### Computed Debye temperature and minimum optical phonon frequency for a set of crystals of space group Pm that contain phosphorus

This table gives calculated Debye temperature and minimum optical phonon frequency for 7 crystals of space group Pm that contain phosphorus. The method is PBEsol, and the program is VASP 6.6.1.

```
crystal     elastic Debye temperature (K)  min. optical phonon at Γ (cm⁻¹)
Al7GaP8                               507                            88.98
Al8As5P3                              425                            60.95
Al3BAs2P2                             488                            76.32
Al3InP4                               432                            64.18
Ga6Sb3AsP2                            299                            38.20
Al4PN3                                743                           151.26
Ga4Sb2AsP                             303                            46.57
```

The order by Debye temperature and the order by minimum optical phonon frequency coincide for every crystal in the table. Of all entries, Al4PN3 shows the highest minimum optical phonon frequency and Ga6Sb3AsP2 the lowest minimum optical phonon frequency. Among the 4 crystals that contain arsenic, the mean minimum optical phonon frequency is 55.51 cm⁻¹. The other crystals give a mean of 101.47 cm⁻¹.